The table lists distance to the site's neighbours and maximum atomic spin moment for 8 point defects in crystals that contain oxygen. I calculated all values with r2SCAN+rVV10 in the unnamed plane-wave code.

| crystal | crystal structure | defect | mean distance to neighbours (Å) | max. spin moment of an atom (μB) |
|---|---|---|---|---|
| YCuO2 | R-3m | Co-doped, cell of 28 atoms | 1.797 | 1.8 |
| HfO2 | P4_2/nmc | Fe-doped, cell of 48 atoms | 1.809 | 3.2 |
| Ga4CdO7 | C2/c | Ni-doped, cell of 24 atoms | 1.845 | 2.0 |
| NiMoO4 | P2/c | Al-doped, cell of 24 atoms | 1.920 | 1.6 |
| CoPtO2 | R-3m | Re-doped, cell of 28 atoms | 1.981 | 1.2 |
| BaLa2PdO5 | P4/mbm | In-doped, cell of 36 atoms | 2.043 | 0.7 |
| La2MgGeO6 | R-3 | Bi-doped, cell of 70 atoms | 2.143 | 0.2 |
| MoO3 | P2_1/m | Cd-doped, cell of 32 atoms | 2.192 | 1.6 |

Where the maximum atomic spin moment is larger, the distance to the site's neighbours is mostly smaller. Cd-doped MoO3 and In-doped BaLa2PdO5 go against this. Cd-doped MoO3 has the larger maximum atomic spin moment (1.6 μB against 0.7 μB), yet its distance to the site's neighbours is larger: 2.192 Å against 2.043 Å. Cd-doped MoO3 has the largest distance to the site's neighbours in the table, 2.192 Å. Co-doped YCuO2 has the smallest, 1.797 Å.